Here we look at 13 crystals of space group Amm2. For each one, the formation energy, mean nearest-neighbour distance and minimum direct gap were computed with r2SCAN, using VASP 6.6.1, and the results are collected in the table.

```
crystal     formation energy (eV/atom)  mean nearest-neighbour distance (Å)  minimum direct gap (eV)
Zr3HfSe8                       -1.2689                                2.668                     0.80
Sc2Al3InN6                     -1.2941                                2.048                     2.19
GeSnO3                         -1.4072                                1.959                     3.24
Sc3Al2InN6                     -1.4790                                2.010                     1.82
Ca8Bi3SbO2                     -1.7700                                2.712                     1.51
W3MoO12                        -2.2464                                1.820                     0.68
Li8SiSnO8                      -2.3245                                1.840                     4.09
BaCaSn2O6                      -2.4357                                2.154                     2.70
Ca2NbBiO6                      -2.6104                                2.004                     3.59
Ba3SrSn2O8                     -2.6489                                2.216                     3.44
KZr2AlO6                       -3.0899                                1.962                     3.94
SrZr2PbO6                      -3.1778                                2.135                     4.18
ZrHf3O8                        -3.8525                                2.056                     5.06
```

As a rough rule, crystals with a larger minimum direct gap tend to have a lower formation energy. Sc2Al3InN6 and W3MoO12 run against this tendency. Sc2Al3InN6 has the larger minimum direct gap of the two (2.19 eV and 0.68 eV), while its formation energy is higher (-1.2941 eV/atom and -2.2464 eV/atom). For formation energy, the table runs from -3.8525 eV/atom for ZrHf3O8 up to -1.2689 eV/atom for Zr3HfSe8.

It is worth remembering that not all of these crystals may be possible to make. Calculations like these cannot tell us that, and some exist only on paper.